Computed energy above the bulk, ionisation energy and band gap across sheets that contain bromine

Using VASP 6.6.1 and PBE+D3(BJ), we calculated the energy above the bulk, ionisation energy and band gap of 14 sheets that contain bromine, and the table that follows lists them for each crystal.

```
crystal              form  energy above the bulk (J/m²)  ionisation energy (eV)  band gap (eV)
LiBiBr4      single layer                           0.2                    6.98          2.539
MgGeBr6      single layer                           0.2                    7.07          1.582
CdBr2        single layer                           0.2                    7.21          3.277
MgBr2            4 layers                           0.2                    7.27          4.551
LiInI2Br2        2 layers                           0.2                    6.65          1.567
LiBiBr2Cl2       3 layers                           0.2                    6.77          2.658
CrBr2            4 layers                           0.3                    4.72          0.241
NaLiNb2Br12  single layer                           0.3                    6.69          1.484
LiCuBr2      single layer                           0.3                    5.47          2.439
NbSe2Br2     single layer                           0.3                    5.20          1.066
AuBr             5 layers                           0.3                    5.29          1.552
CaHBr            3 layers                           0.3                    6.82          4.085
MoTe4Br          2 layers                           0.4                    4.87          0.879
InSb2Se4Br   single layer                           0.5                    5.59          1.194
```

The ionisation energy is highest for MgBr2, at 7.27 eV, and lowest for CrBr2, at 4.72 eV. There is a general tendency in the table for the band gap to increase as the ionisation energy increases. Contrary to this tendency, MgGeBr6 has a higher ionisation energy than LiBiBr2Cl2 (7.07 eV against 6.77 eV), while its band gap is smaller (1.582 eV against 2.658 eV).